**Computed mean nearest-neighbour distance and density for crystals of two elements**

For 10 crystals of two elements, the mean nearest-neighbour distance and density given below were obtained from MACE-MPA-0 calculations carried out in MACE. The mean atomic mass is included for reference. It is derived from the formula rather than from the calculations.

```
crystal    structure  mean nearest-neighbour distance (Å)  mean atomic mass (u)  density (g/cm³)
Al2Ga          P-3m1                                 2.86                    41             3.99
Zn2Al3          C2/m                                 2.78                    42             4.36
NbAl2           Fddd                                 2.75                    49             4.83
TaSi2       fluorite                                 2.63                    79             7.04
Cu4Ag3        I4/mmm                                 2.63                    83             9.36
TiGe     zinc blende                                 2.56                    60             3.88
Si7Sn          P-43m                                 2.42                    39             2.95
Pd3P            Pnma                                 2.33                    88             9.71
Mn4N           Pm-3m                                 2.02                    47             7.45
BeO         P4_2/mnm                                 1.62                    13             2.87
```

Mean atomic mass and mean nearest-neighbour distance do not appear to be related in any clear way here. The largest mean nearest-neighbour distance in the table belongs to Al2Ga (2.86 Å), the smallest mean nearest-neighbour distance to BeO (1.62 Å).